**Crystals that contain boron: mean nearest-neighbour distance and formation energy**

This page collects calculated mean nearest-neighbour distance and formation energy for 17 crystals that contain boron. The calculations used r2SCAN as implemented in VASP.

```
crystal,mean nearest-neighbour distance (Å),formation energy (eV/atom)
In2B2Sb3As (Pmm2),2.4226,0.282
GaBSb2 (R3m),2.3885,0.224
B2Te5 (I4/m),2.3922,0.169
B12Bi2SbAs3P6 (Pm),2.0385,0.003
Pt2B (P4/mmm),2.3297,-0.107
Al2GaB2As5 (Imm2),2.2888,-0.211
CoB (Cmcm),1.9444,-0.291
Ta3B2C (Amm2),1.9694,-0.403
InBN2 (I-42d),1.7545,-0.405
V2W2B3C (Cm),2.0275,-0.434
Nb3BC (Pmc2_1),2.1774,-0.511
LaLuB4C4 (P4/m),1.7689,-0.520
ScB4N5 (R3m),1.6015,-0.964
Y3Al2BN6 (P3m1),1.9174,-1.133
Al2BN3 (P6_3mc),1.7186,-1.275
TaNbB2O8 (I-4m2),1.5690,-2.851
AlBO3 (R-3c),1.4883,-3.002
```

Across the table the formation energy ranges from −3.002 eV/atom for AlBO3 to 0.282 eV/atom for In2B2Sb3As. The formation energy mostly follows the mean nearest-neighbour distance. A crystal whose mean nearest-neighbour distance is larger usually also has a higher formation energy.

Nb3BC and CoB break the pattern. Nb3BC has the larger mean nearest-neighbour distance, 2.1774 Å to 1.9444 Å, but its formation energy is lower, −0.511 eV/atom to −0.291 eV/atom. The same happens for Al2GaB2As5 compared with B12Bi2SbAs3P6. With 2.2888 Å against 2.0385 Å, Al2GaB2As5 has the larger mean nearest-neighbour distance of the two, while its formation energy (−0.211 eV/atom) is lower than that of B12Bi2SbAs3P6 (0.003 eV/atom). Among the 3 crystals that contain antimony, the formation energy averages 0.170 eV/atom. The other crystals average −0.853 eV/atom.